### Calculated degree of spin polarisation near the Fermi level, formation energy, net spin moment per atom and lattice parameter a of crystals of space group Im-3m that contain iron

For 6 crystals of space group Im-3m that contain iron I have computed the degree of spin polarisation near the Fermi level, formation energy, net spin moment per atom and lattice parameter a with PBE, using GPAW 26.7.0. The results are collected in the table below.

```
crystal   degree of spin polarisation (%)  formation energy (eV/atom)  net moment per atom (μB)   a (Å)
Fe5Pt3                               77.6                      -0.044                      1.97  6.0428
Fe5Ni3                               76.2                       0.049                      1.95  5.7192
Al3FeCo4                             91.6                      -0.451                      0.62  5.7091
Fe5Co3                               16.8                      -0.069                      2.31  5.7051
Fe4Co3Ni                             70.5                      -0.026                      2.12  5.7017
Mn3Fe5                               50.7                       0.088                      1.72  5.6515
```

A higher degree of spin polarisation near the Fermi level goes, in most cases, with a larger lattice parameter a. A counterexample: Al3FeCo4 (degree of spin polarisation near the Fermi level 91.6 %, lattice parameter a 5.7091 Å) and Fe5Pt3 (degree of spin polarisation near the Fermi level 77.6 %, lattice parameter a 6.0428 Å). The degree of spin polarisation near the Fermi level of Al3FeCo4 is higher, yet its lattice parameter a is smaller. The largest lattice parameter a in the table belongs to Fe5Pt3 and the smallest to Mn3Fe5.